Point defects in crystals that contain iodine: computed maximum atomic spin moment and gap between filled and empty levels

The following maximum atomic spin moment and gap between filled and empty levels of 9 point defects in crystals that contain iodine were calculated with CP2K at the LDA level. The geometries were relaxed with PBEsol prior to these calculations.

\begin{tabular}{lrrrr}
\hline
crystal & crystal structure & defect & max. spin moment of an atom (μB) & gap between filled and empty levels (eV) \\
\hline
CrH12IN4Cl2 & C2/m & I-on-Cl antisite, cell of 40 atoms & 3.1 & 1.909 \\
CsRbIBr & P4/mmm & 12.5\% Te & 0.9 & 0.000 \\
Cs3Rb3IBr2Cl3 & Cmm2 & Te-doped, cell of 36 atoms & 0.8 & 0.000 \\
RbCdH2I3O & Cc & N-doped, cell of 32 atoms & 0.8 & 1.174 \\
CdHgPI & Pmm2 & Hg vacancy, cell of 31 atoms & 0.8 & 0.054 \\
CdI2 & – & 12.5\% S, sheet & 0.7 & 0.000 \\
Rb2IBr & P4/mmm & H interstitial, cell of 33 atoms & 0.6 & 1.529 \\
AsI3 & – & Ge-doped, sheet, cell of 32 atoms & 0.1 & 0.101 \\
Ca2IN & R-3m & Ca vacancy, cell of 27 atoms & 0.0 & 0.000 \\
\hline
\end{tabular}

In this set, maximum atomic spin moments and gaps between filled and empty levels vary without any clear connection.